# The ionisation energy, electron affinity and band gap of films that contain germanium, as calculated

Below are the ionisation energy, electron affinity and band gap of 10 films that contain germanium, all calculated with LDA in CP2K 2026.2.

| crystal | crystal structure | film | ionisation energy (eV) | electron affinity (eV) | band gap (eV) |
|---|---|---|---|---|---|
| GeSn(100) | Pmma | 6.5 Å, H-capped | 4.423 | 3.35 | 1.1 |
| Ge2Sn(001) | C2/m | 5.4 Å, H-capped | 4.744 | 3.53 | 1.2 |
| Sc2GeTe4(100) | I-4m2 | 5.8 Å | 5.149 | 4.52 | 0.6 |
| GePbTe2(11-20) | – | 8 Å, Pb at the surface | 4.525 | 4.04 | 0.5 |
| Ge3Sn(11-20) | R3m | 4.2 Å, H-capped | 4.684 | 2.81 | 1.9 |
| Ge2SnN4(010) | P2_1/m | 4.8 Å | 6.199 | 5.99 | 0.2 |
| SiGe(0001) | P-6m2 | 19.3 Å, H-capped | 3.850 | 3.31 | 0.5 |
| GeSnTeS(11-20) | R3m | 4.2 Å | 4.995 | 4.07 | 0.9 |
| Mg2ZnGeO4(110) | – | 8 Å, Ge at the surface | 4.256 | 2.27 | 2.0 |
| Al2Ge2O7(001) | C2/c | 13.7 Å | 8.072 | 4.42 | 3.7 |

The highest ionisation energy belongs to Al2Ge2O7(001) (8.072 eV), while SiGe(0001) has the lowest (3.850 eV). Crystals with a higher ionisation energy mostly have a larger electron affinity as well, though not in every case. Ge3Sn(11-20) doesn't follow this. Its ionisation energy is higher than that of GeSn(100) (4.684 eV against 4.423 eV), yet its electron affinity, 2.81 eV, is smaller than the 3.35 eV of GeSn(100).